## A table of minimum direct gap, mean nearest-neighbour distance and electron affinity for films with (100) faces

The minimum direct gap, mean nearest-neighbour distance and electron affinity shown for these 12 films with (100) faces are calculated values, obtained with r2SCAN in VASP.

| crystal | crystal structure | film | minimum direct gap (eV) | mean nearest-neighbour distance (Å) | electron affinity (eV) |
|---|---|---|---|---|---|
| TaAlO4(100) | C2/m | 5.8 Å | 4.943 | 1.84 | 3.13 |
| ScTaO4(100) | I-4m2 | 7.8 Å | 4.257 | 1.94 | 3.37 |
| TiGeO4(100) | I-4m2 | 5.6 Å | 2.792 | 1.82 | 4.38 |
| GaIn3Te2Se2(100) | C2 | 12.2 Å | 0.932 | 2.67 | 4.46 |
| In3SbAs2(100) | I-4m2 | 8.8 Å | 0.918 | 2.67 | 3.98 |
| Hg3Te2Se(100) | I-4m2 | 4.5 Å | 1.233 | 2.69 | 4.03 |
| GaB2N3(100) | Imm2 | 5.4 Å | 3.044 | 1.56 | 3.29 |
| Ga3Sb2P(100) | Imm2 | 4.2 Å | 1.738 | 2.41 | 3.76 |
| BSbO4(100) | I-4 | 7.2 Å | 3.498 | 1.52 | 3.52 |
| SnO2(100) | Pbcn | 4.7 Å | 1.889 | 1.98 | 6.39 |
| Al2O3(100) | C2/m | 11.5 Å | 5.435 | 1.78 | 1.94 |
| ZrSeO(100) | P4/nmm | 5.5 Å | 1.152 | 2.32 | 3.95 |

The largest minimum direct gap in the table belongs to Al2O3(100), at 5.435 eV, and the smallest minimum direct gap to In3SbAs2(100), at 0.918 eV. Where the mean nearest-neighbour distance is larger, the minimum direct gap is usually smaller. The rule does not hold for every pair. TaAlO4(100) has a larger mean nearest-neighbour distance than GaB2N3(100) (1.84 Å against 1.56 Å), yet a larger minimum direct gap (4.943 eV against 3.044 eV). Similar mean nearest-neighbour distances, 1.84 Å for TaAlO4(100) and 1.82 Å for TiGeO4(100), go here with clearly different minimum direct gaps, 4.943 eV and 2.792 eV.